### Calculated band gaps for crystals that contain fluorine

The following band gaps of 10 crystals that contain fluorine were calculated with VASP at the G0W0@PBE level. The crystal structures were relaxed beforehand with LDA. The formula alone fixes the mean atomic mass, so this column is not a computed result.

| crystal | band gap (eV) | mean atomic mass (u) |
|---|---|---|
| LiF (rock salt) | 14.29 | 12.97 |
| KHF2 (I4/mcm) | 11.59 | 19.53 |
| NaF (rock salt) | 11.10 | 20.99 |
| NaF (P6_3/mmc) | 10.12 | 20.99 |
| K2SiF6 (Fm-3m) | 12.41 | 24.47 |
| NaInF4 (R-3m) | 7.83 | 35.63 |
| GeF2 (fluorite) | 5.39 | 36.88 |
| NaBiF4 (R-3m) | 7.14 | 51.33 |
| AgBiF4 (R-3m) | 4.72 | 65.47 |
| PbF2 (fluorite) | 6.26 | 81.73 |

LiF has the largest band gap in the table (14.29 eV), and AgBiF4 has the smallest band gap (4.72 eV). The band gap tends to run against the mean atomic mass: a higher mean atomic mass usually comes with a smaller band gap. K2SiF6 and NaF (rock salt) go against this tendency: K2SiF6 has the higher mean atomic mass (24.47 u against 20.99 u), yet its band gap is larger (12.41 eV against 11.10 eV).